# Computed lattice parameter a and elastic constant C12 across crystals of space group I-42d

Below are 6 crystals of space group I-42d with their lattice parameter a and elastic constant C12, as calculated using VASP with r2SCAN+D3(BJ).

```
crystal,a (Å),C12 (GPa)
MgGeAs2,5.930,46.92
Si2SnC,5.233,63.55
Si2GeC,4.959,81.31
CdSnAs2,6.111,47.25
MgSiAs2,5.887,48.63
MgSnAs2,6.054,45.01
```

The highest elastic constant C12 in the table belongs to Si2GeC (81.31 GPa), the lowest to MgSnAs2 (45.01 GPa). Where lattice parameter a is larger, elastic constant C12 is usually lower. Compare CdSnAs2 with MgGeAs2. The lattice parameter a of CdSnAs2 is larger (6.111 Å against 5.930 Å), yet its elastic constant C12 (47.25 GPa) is higher than that of MgGeAs2 (46.92 GPa). Averaged over the 3 crystals that contain silicon, the elastic constant C12 is 64.50 GPa, against 46.39 GPa for the rest. Along the series MgSiAs2 48.63 GPa, MgGeAs2 46.92 GPa, MgSnAs2 45.01 GPa, one element moves down its group and the elastic constant C12 falls at each step.